This table covers 7 sulfur vacancies in crystals that contain sulfur. It shows defect formation energy, gap between filled and empty levels and outward shift of the neighbours. Each value is a PBEsol result from VASP.

| crystal | crystal structure | defect | defect formation energy (eV) | gap between filled and empty levels (eV) | mean outward shift of neighbours (Å) |
|---|---|---|---|---|---|
| Zn2CdHgS4 | P3m1 | S vacancy (next to 3 Hg and 1 Zn), +2.4% biaxial strain in the (0001) plane, cell of 31 atoms | 1.731 | 0.9 | -0.325 |
| MnCd4S5 | R3m | S vacancy (site 1 of 5), cell of 29 atoms | 2.647 | 0.4 | -0.417 |
| HfSiS | P4/nmm | S vacancy, −1% biaxial strain in the (001) plane, cell of 23 atoms | 3.616 | 0.0 | -0.019 |
| MgZn4SeS4 | R3m | S vacancy (site 3 of 4), cell of 29 atoms | 3.761 | 1.6 | -0.231 |
| CrCuS2 | R3m | S vacancy (4-fold site), cell of 27 atoms | 3.768 | 0.2 | -0.038 |
| Mg6SeS5 | P3m1 | S vacancy (site 2 of 5), cell of 35 atoms | 4.217 | 1.9 | -0.209 |
| LiYS2 | R-3m | S vacancy, cell of 27 atoms | 4.591 | 0.0 | 0.064 |

Defect formation energy spans from 1.731 eV for the S vacancy in Zn2CdHgS4 to 4.591 eV for the S vacancy in LiYS2. So the S vacancy in LiYS2 has the highest defect formation energy and the S vacancy in Zn2CdHgS4 the lowest defect formation energy. Look at defect formation energy and outward shift of the neighbours side by side. A higher defect formation energy usually comes with a larger outward shift of the neighbours. Take the S vacancy in Mg6SeS5 and the S vacancy in HfSiS. The S vacancy in Mg6SeS5 has the higher defect formation energy, 4.217 eV against 3.616 eV. But its outward shift of the neighbours is smaller, -0.209 Å against -0.019 Å. Each defect is neutral. The energies count atoms as exchanged with the pure elements.